**Calculated lattice parameter c, minimum direct gap and volume per atom for crystals with the rutile structure**

The values of lattice parameter c, minimum direct gap and volume per atom below were calculated, not measured. They cover 8 crystals with the rutile structure and were obtained with PBE in GPAW 26.7.0. Unlike the other columns, the mean atomic mass follows from the formula and was not calculated.

\begin{tabular}{lrrrr}
\hline
crystal & c (Å) & minimum direct gap (eV) & volume per atom (Å³) & mean atomic mass (u) \\
\hline
CdF2 & 3.548 & 2.9 & 15.9 & 50.14 \\
CaF2 & 3.589 & 6.7 & 16.4 & 26.02 \\
CaBr2 & 4.402 & 4.4 & 34.6 & 66.63 \\
TiO2 & 2.970 & 1.9 & 10.7 & 26.62 \\
CoF2 & 3.243 & 0.7 & 12.0 & 32.31 \\
CaH2 & 3.656 & 2.9 & 15.7 & 14.03 \\
CeO2 & 3.630 & 2.0 & 16.1 & 57.37 \\
FeF2 & 3.384 & 0.4 & 12.6 & 31.28 \\
\hline
\end{tabular}

As a tendency, a larger lattice parameter c goes with a larger volume per atom. CaH2 and CaF2 go against the tendency. The lattice parameter c is larger for CaH2, at 3.656 Å against 3.589 Å. Its volume per atom is still smaller, at 15.7 Å³ against 16.4 Å³. Averaged over the 3 crystals that contain calcium, the volume per atom is 22.2 Å³. The remaining crystals give 13.5 Å³. Of all entries, CaBr2 has the largest volume per atom (34.6 Å³). TiO2 has the smallest (10.7 Å³).